Values of bulk modulus and mean nearest-neighbour distance are given for 15 crystals that contain bismuth. They were obtained from PBEsol calculations run in VASP.

```
crystal       structure  bulk modulus (GPa)  mean nearest-neighbour distance (Å)
GaInBiP            Pmm2                  51                                2.547
NiPdBi2           P-3m1                 106                                2.713
Bi3Sb             Fm-3m                  62                                3.355
KBiF6          P4_2/mcm                  18                                2.091
InBi2            P6/mmm                  49                                3.260
Na6BiAs           P-6m2                  21                                2.999
LiPd2Bi         Heusler                 101                                2.793
AlInBi2           P-4m2                  39                                2.799
Sr2GaBiO6         Fm-3m                 141                                2.149
Li2AgBi         Heusler                  46                                2.858
BiSb6As             R3m                  47                                2.847
GdNiBi     half-Heusler                  88                                2.783
Au4PbBi           F-43m                 114                                2.972
MgTlBi           P4/nmm                  32                                3.086
Ca2BiCl            P3m1                  28                                2.883
```

The mean nearest-neighbour distance does not follow the bulk modulus in any consistent way here.